### Formation energy, density and lattice parameter a of crystals of space group P6/mmm that contain platinum

For 7 crystals of space group P6/mmm that contain platinum, we calculated the formation energy, density and lattice parameter a. The calculations used PBE and were carried out in GPAW. The mean atomic mass needs no simulation. Each formula determines it.

```
crystal   formation energy (eV/atom)  density (g/cm³)  mean atomic mass (u)  a (Å)
LaPt5                          -0.74           16.201                185.72  5.451
NaAlPt3                        -0.55           12.002                127.04  5.517
PtGe2                           0.24           10.821                113.45  4.621
BaSrPt10                       -0.49           15.463                181.31  5.546
CaPt5                          -0.52           15.139                169.25  5.387
SrCaPt10                       -0.51           15.281                173.21  5.426
Li2Pt                          -0.53            8.408                 69.65  4.210
```

Sorting the crystals by density does not sort them by formation energy in any recognisable way. Of all the crystals here, PtGe2 has the highest formation energy, at 0.24 eV/atom. LaPt5 has the lowest, at -0.74 eV/atom.